Distance to the site's neighbours and change in volume per atom of lead-doped crystals that contain selenium

In this section we look at 13 lead-doped crystals that contain selenium, whose distance to the site's neighbours and change in volume per atom were calculated with PBEsol in VASP and are given in the table below.

```
crystal      crystal structure                      defect  mean distance to neighbours (Å)  change in volume (%)
Ga3AgAs2Se2              P-4m2  Pb-doped, cell of 32 atoms                            2.761                  2.41
InAgSe2                   R-3m  Pb-doped, cell of 28 atoms                            2.976                  1.20
Cu2ZnSnSe4               I-42m  Pb-doped, cell of 32 atoms                            2.859                  4.91
GaInCu2Se4                 I-4  Pb-doped, cell of 32 atoms                            2.871                  5.10
Cr2CdSe4                spinel  Pb-doped, cell of 28 atoms                            2.852                  3.30
TlBiSe2                   R-3m  Pb-doped, cell of 28 atoms                            3.033                 -1.17
NaLiSb2Se4                  Cm  Pb-doped, cell of 32 atoms                            3.006                  2.11
In5AgSe8                 P-42m  Pb-doped, cell of 28 atoms                            2.847                  0.50
InSe                      Pnnm  Pb-doped, cell of 32 atoms                            2.901                 -0.90
TlBiSeS                    R3m  Pb-doped, cell of 28 atoms                            3.053                 -0.46
Ag2Se               P2_12_12_1  Pb-doped, cell of 24 atoms                            3.126                  3.40
InCuSe2                  I-42d  Pb-doped, cell of 32 atoms                            2.811                  1.30
Bi2SbSe3                 P-3m1  Pb-doped, cell of 24 atoms                            3.071                  1.14
```

The distance to the site's neighbours ranges from 2.761 Å for Pb-doped Ga3AgAs2Se2 up to 3.126 Å for Pb-doped Ag2Se. Comparing the distance to the site's neighbours with the change in volume per atom, we find no clear pattern connecting the two for these crystals. For the 3 crystals that contain bismuth, the mean distance to the site's neighbours is 3.052 Å, and for all the others it is 2.901 Å.